Calculations with r2SCAN in VASP gave the volume per atom, formation energy and band gap of the 7 crystals of space group Cc in this table.

```
crystal       volume per atom (Å³)  formation energy (eV/atom)  band gap (eV)
Cu2HgSiTe3Se                27.041                       -0.10           0.00
CdAgAsS3                    22.561                       -0.38           1.94
NbCuO3                      11.036                       -2.15           0.99
YNbZn2O6                    12.996                       -2.60           3.50
MgZn2S3                     20.528                       -1.20           3.13
Ga2TeSeS                    27.520                       -0.66           2.24
Si3Ge4Sn                    22.939                        0.07           0.29
```

At 27.520 Å³, the volume per atom of Ga2TeSeS is the largest. At 11.036 Å³, that of NbCuO3 is the smallest. Where the volume per atom is larger, the formation energy tends to be higher as well. Compare Ga2TeSeS and Si3Ge4Sn: Ga2TeSeS has the larger volume per atom (27.520 Å³, 22.939 Å³), but the lower formation energy (-0.66 eV/atom, 0.07 eV/atom).